The table lists 17 point defects in crystals that contain germanium. For each one it gives the substitution energy, distance to the site's neighbours and density of states near the Fermi level. All values were calculated with PBEsol in the unnamed code.

| crystal | crystal structure | defect | substitution energy (eV) | mean distance to neighbours (Å) | DOS within 0.4 eV of the Fermi level (states/eV per atom) |
|---|---|---|---|---|---|
| Si6GeC5 | Cm | Sb-doped, cell of 48 atoms | 2.1 | 2.42 | 0.099 |
| W2MoSi5Ge | Cm | In-doped, cell of 36 atoms | 1.6 | 2.70 | 0.175 |
| WSiGe | I4mm | Sn-doped, cell of 27 atoms | 1.2 | 2.73 | 0.202 |
| Ti3Co3SiGe2 | P-6 | Al-doped, cell of 27 atoms | 1.1 | 2.55 | 0.720 |
| Pt2SiGe | Pmc2_1 | Sb-doped, cell of 32 atoms | 1.1 | 2.76 | 0.272 |
| Li4MgHg2Ge | R3m | Al-doped, cell of 32 atoms | 0.8 | 2.80 | 0.239 |
| Hf2Ge | I4/mcm | Ga-doped, cell of 24 atoms | 0.7 | 2.77 | 0.511 |
| Si3Ge4Sn | Cm | B-doped, cell of 32 atoms | 0.7 | 2.17 | 0.110 |
| PtGe | Pnma | As-doped, cell of 32 atoms | 0.7 | 2.61 | 0.297 |
| FeGe2 | I4/mcm | Sb-doped, cell of 24 atoms | 0.7 | 2.92 | 0.600 |
| VW2Si3Ge3 | Cm | As-doped, cell of 27 atoms | 0.6 | 2.66 | 0.287 |
| Mo3Ge | Pm-3n | W-doped, cell of 32 atoms | 0.4 | 2.85 | 0.500 |
| IrGe4 | P3_121 | Pt-doped, cell of 30 atoms | 0.0 | 2.60 | 0.239 |
| BaMg2Ge2 | I4/mmm | Li-doped, cell of 25 atoms | -0.1 | 2.76 | 0.323 |
| NiPdSiGe | Pmn2_1 | Al-doped, cell of 32 atoms | -0.5 | 2.57 | 0.284 |
| W4Si5Ge3 | Amm2 | Al-doped, cell of 24 atoms | -0.5 | 2.67 | 0.209 |
| Cu2GeS3 | Imm2 | Si-doped, cell of 30 atoms | -0.7 | 2.18 | 0.141 |

Of all crystals in the table, Sb-doped Si6GeC5 has the highest substitution energy (2.1 eV). Si-doped Cu2GeS3 has the lowest substitution energy (-0.7 eV). Plot substitution energy against density of states near the Fermi level for these crystals. The points show no clear pattern. Defect energies here refer to the pure elements as the source and sink of atoms. The defects are neutral.